Calculated outward shift of the neighbours, defect formation energy and maximum shift of a host atom for silver vacancies

I ran PBEsol calculations in GPAW for 11 silver vacancies, and the table collects their outward shift of the neighbours, defect formation energy and maximum shift of a host atom.

| crystal | crystal structure | defect | mean outward shift of neighbours (Å) | defect formation energy (eV) | max. shift of a host atom (Å) |
|---|---|---|---|---|---|
| Ga2CuAgSe4 | I-4 | Ag vacancy, cell of 31 atoms | −0.222 | 0.476 | 0.230 |
| AlGaAg2Se4 | I-4 | Ag vacancy (site 2 of 2), cell of 31 atoms | −0.196 | 0.769 | 0.218 |
| AgGaS2 | I-42d | Ag vacancy, cell of 31 atoms | −0.153 | 0.998 | 0.168 |
| Ag2WGeSe6 | R3 | Ag vacancy (site 2 of 2), cell of 29 atoms | −0.099 | 0.655 | 0.150 |
| AgH | wurtzite | Ag vacancy, cell of 35 atoms | −0.083 | 0.833 | 0.176 |
| Li2AgSn | Heusler | Ag vacancy, cell of 31 atoms | −0.059 | 0.637 | 0.090 |
| AgAuTe4 | P2/c | Ag vacancy, cell of 23 atoms | −0.053 | 0.707 | 0.163 |
| Li3Ag | Fm-3m | Ag vacancy, cell of 31 atoms | −0.052 | 0.819 | 0.189 |
| YAg | CsCl type | Ag vacancy, cell of 31 atoms | −0.035 | 0.774 | 0.035 |
| Ca3Ag3AsP2 | P-62m | Ag vacancy, cell of 26 atoms | −0.021 | 0.748 | 0.161 |
| AgCl | rock salt | Ag vacancy, cell of 31 atoms | 0.077 | 0.062 | 0.077 |

On the whole, maximum shift of a host atom falls as outward shift of the neighbours rises in this table, with some exceptions. The Ag vacancy in Li3Ag does not fit the trend. Compared with the Ag vacancy in Ag2WGeSe6, its outward shift of the neighbours is larger (−0.052 Å against −0.099 Å), while its maximum shift of a host atom is larger (0.189 Å against 0.150 Å). Of the entries, 3 contain gallium. Their mean outward shift of the neighbours is −0.190 Å, while the other crystals come to −0.041 Å. Outward shift of the neighbours ranges from −0.222 Å for the Ag vacancy in Ga2CuAgSe4 up to 0.077 Å for the Ag vacancy in AgCl.